### Computed band gap, effective hole mass and mean nearest-neighbour distance for crystals that contain sulfur

The table below lists the band gap, effective hole mass and mean nearest-neighbour distance of 7 crystals that contain sulfur, all calculated with rVV10 in the unnamed code.

| crystal | band gap (eV) | hole mass (mₑ) | mean nearest-neighbour distance (Å) |
|---|---|---|---|
| H5C4SNO4 (P-1) | 3.46 | 4.340 | 1.217 |
| H2C4SN (P2_1/c) | 2.76 | 2.482 | 1.273 |
| GeSnS3 (P2_1/c) | 1.17 | 0.777 | 2.343 |
| H3C4S2NO (P-1) | 1.03 | 0.745 | 1.305 |
| Zr2Sn2SeS7 (P3m1) | 0.58 | 0.549 | 2.620 |
| Hf2Sn2SeS7 (P3m1) | 0.56 | 0.519 | 2.609 |
| Ga8Se5S3 (P3m1) | 0.49 | 0.184 | 2.456 |

The largest band gap belongs to H5C4SNO4 (3.46 eV) and the smallest to Ga8Se5S3 (0.49 eV). The ranking by effective hole mass and the ranking by band gap agree completely. The mean band gap reaches 2.42 eV in the 3 crystals that contain carbon and 0.70 eV in the remaining crystals.